Below are the band gap and effective electron mass of 14 crystals that contain silicon. All values were calculated with PBE in SIESTA.

```json
[
  {"crystal": "LaLuSi2O7 (C2)", "band gap (eV)": 4.6, "electron mass (mₑ)": 0.55},
  {"crystal": "Sc2SiGeO7 (Cm)", "band gap (eV)": 4.3, "electron mass (mₑ)": 2.42},
  {"crystal": "Hf2SiGeO8 (I-4)", "band gap (eV)": 4.2, "electron mass (mₑ)": 1.14},
  {"crystal": "ScAl2GaSiO8 (Cm)", "band gap (eV)": 3.7, "electron mass (mₑ)": 0.44},
  {"crystal": "ZnSiO3 (R3c)", "band gap (eV)": 3.5, "electron mass (mₑ)": 0.31},
  {"crystal": "TiSiO4 (R-3m)", "band gap (eV)": 3.2, "electron mass (mₑ)": 1.22},
  {"crystal": "HfSiO4 (P-42_1m)", "band gap (eV)": 3.0, "electron mass (mₑ)": 1.63},
  {"crystal": "SnSiO4 (C222_1)", "band gap (eV)": 2.9, "electron mass (mₑ)": 0.59},
  {"crystal": "HfCd2SiN4 (Pc)", "band gap (eV)": 1.4, "electron mass (mₑ)": 0.37},
  {"crystal": "SiGe2SnS8 (C2)", "band gap (eV)": 1.4, "electron mass (mₑ)": 0.49},
  {"crystal": "ZnAg2SiS4 (I-42m)", "band gap (eV)": 1.2, "electron mass (mₑ)": 0.19},
  {"crystal": "KSi3P3 (Pnma)", "band gap (eV)": 1.0, "electron mass (mₑ)": 0.36},
  {"crystal": "SiSn3O8 (Immm)", "band gap (eV)": 0.7, "electron mass (mₑ)": 0.17},
  {"crystal": "SiGeSn2N4 (Pma2)", "band gap (eV)": 0.7, "electron mass (mₑ)": 0.30}
]
```

At the top of the range in effective electron mass stood Sc2SiGeO7 with 2.42 mₑ, and at the bottom SiSn3O8 with 0.17 mₑ. A larger band gap tended to go with a larger effective electron mass. One exception was LaLuSi2O7: its band gap was larger than that of HfSiO4 (4.6 eV against 3.0 eV), yet its effective electron mass was smaller (0.55 mₑ against 1.63 mₑ). Another pair that did not follow the tendency was ZnSiO3 and SiGe2SnS8. ZnSiO3 had the larger band gap (3.5 eV versus 1.4 eV), but its effective electron mass was smaller, at 0.31 mₑ against 0.49 mₑ. For the crystals that contain oxygen, 9 in all, the mean effective electron mass came to 0.94 mₑ. The others averaged 0.34 mₑ. The calculations gave no answer on whether each of these crystals can be made. Some have been described only on paper.